Using VASP 6.6.1 at the rev-vdW-DF2 level, we have calculated the minimum direct gaps of 9 crystals of three elements. The results are collected in the table below. Structural relaxation was carried out beforehand at the r2SCAN level. Unlike the other columns, the mean atomic mass is determined by the formula and not by calculation.

| crystal | minimum direct gap (eV) | mean atomic mass (u) |
|---|---|---|
| MgCo2O4 (Pmmn) | 0.691 | 29.45 |
| SrSnS2 (P2_1/c) | 1.417 | 67.61 |
| HfGeO4 (Pmn2_1) | 2.196 | 52.52 |
| CaWO4 (I4_1/a) | 4.093 | 47.99 |
| Ca2TeSe (R3m) | 2.474 | 71.68 |
| NaAlO2 (P4_12_12) | 3.765 | 20.49 |
| AlGa2As3 (P3m1) | 0.675 | 65.20 |
| SrWO4 (I4_1/a) | 4.441 | 55.91 |
| BaWO4 (I4_1/a) | 4.753 | 64.19 |

For the crystals listed, knowledge of the mean atomic mass gives little indication of the minimum direct gap.